### Properties of point defects in crystals that contain indium: outward shift of the neighbours, maximum atomic spin moment and maximum shift of a host atom

For 11 point defects in crystals that contain indium, the outward shift of the neighbours, maximum atomic spin moment and maximum shift of a host atom were calculated with PBEsol, using VASP 6.6.1, and are collected in the table.

```
crystal,crystal structure,defect,mean outward shift of neighbours (Å),max. spin moment of an atom (μB),max. shift of a host atom (Å)
AlGaIn2N4,Pc,"In vacancy (site 2 of 2), cell of 31 atoms",0.439,0.3,0.79
Ga3InB2P6,P3m1,"P vacancy (site 1 of 6), cell of 35 atoms",0.415,0.1,0.67
YV2InO8,I-4,"V vacancy (site 2 of 2), cell of 23 atoms",0.325,0.8,0.46
MgAlInO4,R3m,"Al vacancy, cell of 27 atoms",0.194,0.5,0.39
Al3InO6,R3,"Al vacancy (site 2 of 3), cell of 39 atoms",0.175,0.3,0.20
Rb3InS3,C2/m,"Rb vacancy (next to 6 S), cell of 27 atoms",0.171,0.1,0.47
Sc4In3N7,R-3m,"Sc vacancy (site 1 of 2), cell of 41 atoms",0.159,0.2,0.17
GaInO3,P6_3/mmc,"Ga vacancy, cell of 29 atoms",0.111,0.4,0.12
AlIn2N3,Cm,"In vacancy (site 3 of 4), cell of 35 atoms",0.086,0.4,0.16
Sc3Al3GaIn4BN12,P3,"In vacancy (site 3 of 4), cell of 23 atoms",0.014,0.5,0.12
ScAl4InN6,P3m1,"N vacancy (site 5 of 6), cell of 35 atoms",-0.067,0.2,0.08
```

Where the outward shift of the neighbours is larger, the maximum shift of a host atom is usually larger too. One exception is given by the Al vacancy in MgAlInO4 and the Rb vacancy in Rb3InS3, with values of outward shift of the neighbours of 0.194 Å and 0.171 Å and values of maximum shift of a host atom of 0.39 Å and 0.47 Å. Here the crystal with the larger outward shift of the neighbours, the Al vacancy in MgAlInO4, has the smaller maximum shift of a host atom. A mean maximum shift of a host atom of 0.12 Å is found for the 3 crystals that contain scandium. For the others, the mean is 0.41 Å.